The mean nearest-neighbour distance, minimum optical phonon frequency and density of 10 crystals that contain aluminium are listed below. They were computed with MACE, using MACE-MPA-0.

| crystal | structure | mean nearest-neighbour distance (Å) | min. optical phonon at Γ (cm⁻¹) | density (g/cm³) |
|---|---|---|---|---|
| NbAlW | P-6m2 | 2.660 | −150 | 10.13 |
| Hf4Al6AgAu | C2/m | 2.781 | 63 | 9.27 |
| AlCuRu2 | Pmm2 | 2.612 | 85 | 8.95 |
| Al4CuIr | I422 | 2.575 | 133 | 6.56 |
| La2AlFeO6 | Fm-3m | 2.074 | −190 | 6.52 |
| Al4Ni3 | Cm | 2.446 | 104 | 5.16 |
| Al3GaInN5 | R3m | 1.925 | 76 | 4.72 |
| AlInO3 | Cc | 1.840 | 97 | 4.06 |
| Al8SbP7 | R3m | 2.389 | 41 | 2.66 |
| AlSiGeO6 | P2 | 1.672 | −36 | 2.56 |

The density of NbAlW is 10.13 g/cm³, the highest in the table. The density of AlSiGeO6 is 2.56 g/cm³, the lowest. In most cases, a larger mean nearest-neighbour distance goes with a higher density. The tendency fails for Al8SbP7 and Al3GaInN5. Of the two, Al8SbP7 has the larger mean nearest-neighbour distance, with 2.389 Å against 1.925 Å. But the density of Al8SbP7 is lower: 2.66 g/cm³ against 4.72 g/cm³. Among the crystals, 3 contain oxygen. Their mean density is 4.38 g/cm³, against 6.78 g/cm³ for the rest. Negative values in the table denote imaginary frequencies. An imaginary frequency means that the structure is not stable in this form. Whether each crystal can be made is not settled by such calculations. Some of them exist only on paper.